The calculated volume per atom and Young's modulus of a set of crystals of space group R3m that contain selenium

Here are 9 crystals of space group R3m that contain selenium, each with its volume per atom and Young's modulus as calculated using PBEsol in VASP 6.6.1.

| crystal | volume per atom (Å³) | Young's modulus (GPa) |
|---|---|---|
| Zn3BeSeS3 | 18.7 | 93.79 |
| Be3CdSe3S | 18.8 | 92.23 |
| ZnBeTeSe | 22.4 | 86.59 |
| MgSnSeS | 22.2 | 80.32 |
| ZnSe | 22.4 | 74.35 |
| Mg2Zn3SeS4 | 21.2 | 65.39 |
| Zn4CdTe2Se3 | 25.7 | 57.25 |
| Cd5Te2SeS2 | 29.1 | 40.22 |
| Hg2TeSe | 31.8 | 37.58 |

Hg2TeSe has the largest volume per atom in the table, 31.8 Å³, and Zn3BeSeS3 the smallest volume per atom, 18.7 Å³. On the whole, crystals with a larger volume per atom have a lower Young's modulus, though the rule is not strict. The comparison of ZnBeTeSe with Mg2Zn3SeS4 goes against the trend. With 22.4 Å³ to 21.2 Å³, ZnBeTeSe has the larger volume per atom, but with 86.59 GPa to 65.39 GPa, its Young's modulus is the higher of the two. A mean volume per atom of 27.2 Å³ for the 4 crystals that contain tellurium compares with 20.7 Å³ for all the others.